Worked example: maximum shift of a host atom, defect formation energy, outward shift of the neighbours and density of states near the Fermi level of carbon vacancies

Consider the 7 carbon vacancies in the table below, whose maximum shift of a host atom, defect formation energy, outward shift of the neighbours and density of states near the Fermi level have been obtained from PBEsol calculations run in VASP 6.6.1.

| crystal | crystal structure | defect | max. shift of a host atom (Å) | defect formation energy (eV) | mean outward shift of neighbours (Å) | DOS within 0.4 eV of the Fermi level (states/eV per atom) |
|---|---|---|---|---|---|---|
| TaWMo2C4 | P3m1 | C vacancy (next to 6 Mo), cell of 31 atoms | 0.0 | 2.06 | 0.02 | 0.368 |
| Zr2AlC | P6_3/mmc | C vacancy, cell of 31 atoms | 0.1 | 2.95 | 0.06 | 0.485 |
| ZrHfC2 | P4/nmm | C vacancy (next to 5 Hf and 1 Zr), cell of 31 atoms | 0.1 | 1.41 | 0.07 | 0.198 |
| TiTa2C3 | I4/mmm | C vacancy (next to 5 Ta and 1 Ti), cell of 29 atoms | 0.1 | 0.52 | 0.08 | 0.306 |
| NbC | I4/mmm | C vacancy, −0.8% biaxial strain in the (001) plane, cell of 31 atoms | 0.1 | -1.05 | 0.09 | 0.368 |
| Hf2TaNbC4 | P2/m | C vacancy (next to 3 Hf, 1 Nb and 2 Ta), cell of 31 atoms | 0.1 | 1.04 | 0.08 | 0.290 |
| CrCS | Pmn2_1 | C vacancy, cell of 23 atoms | 1.3 | -1.09 | -1.25 | 0.660 |

Of all the crystals in the table, the C vacancy in Zr2AlC has the highest defect formation energy, 2.95 eV, and the C vacancy in CrCS the lowest, -1.09 eV. As a rule, though not without exceptions, a larger maximum shift of a host atom goes together with a lower defect formation energy in this table. The C vacancy in Zr2AlC and the C vacancy in TaWMo2C4 go against this tendency. The C vacancy in Zr2AlC has the larger maximum shift of a host atom (0.1 Å against 0.0 Å), yet its defect formation energy is higher: 2.95 eV against 2.06 eV. We treat the defects as neutral and take their energies for atoms exchanged with the pure elements.